Results for crystals that contain lithium: mean nearest-neighbour distance, band gap and effective electron mass

Using the unnamed code at the r2SCAN level, I obtained the mean nearest-neighbour distance, band gap and effective electron mass of 11 crystals that contain lithium, as listed below.

| crystal | mean nearest-neighbour distance (Å) | band gap (eV) | electron mass (mₑ) |
|---|---|---|---|
| Li2SO4 (P2_1/c) | 1.60 | 6.9 | 0.631 |
| Li2AlGaO4 (C2/m) | 1.97 | 5.7 | 0.486 |
| LiScO2 (R-3m) | 1.85 | 4.3 | 0.598 |
| Na3LiNb4O12 (C2) | 1.97 | 4.2 | 3.044 |
| Li8S3O (Pm-3m) | 2.25 | 3.6 | 0.461 |
| Li2Se (antifluorite) | 2.59 | 3.5 | 0.373 |
| LiInSnO4 (Pmc2_1) | 2.00 | 2.7 | 0.295 |
| LiAgB2Se4 (I-4) | 2.21 | 2.3 | 0.487 |
| Li2TiWO6 (P4/m) | 1.98 | 1.9 | 0.517 |
| Li2PbSb2O7 (I4/mmm) | 2.04 | 1.3 | 0.425 |
| Li5AgTe3 (P-62m) | 2.76 | 0.6 | 0.538 |

I find the largest band gap for Li2SO4 (6.9 eV) and the smallest for Li5AgTe3 (0.6 eV). In most cases, the crystal with the larger band gap has the smaller mean nearest-neighbour distance. I note an exception in Li8S3O and Li2TiWO6: Li8S3O has the larger band gap (3.6 eV, against 1.9 eV for Li2TiWO6), while its mean nearest-neighbour distance of 2.25 Å is larger than the 1.98 Å of Li2TiWO6.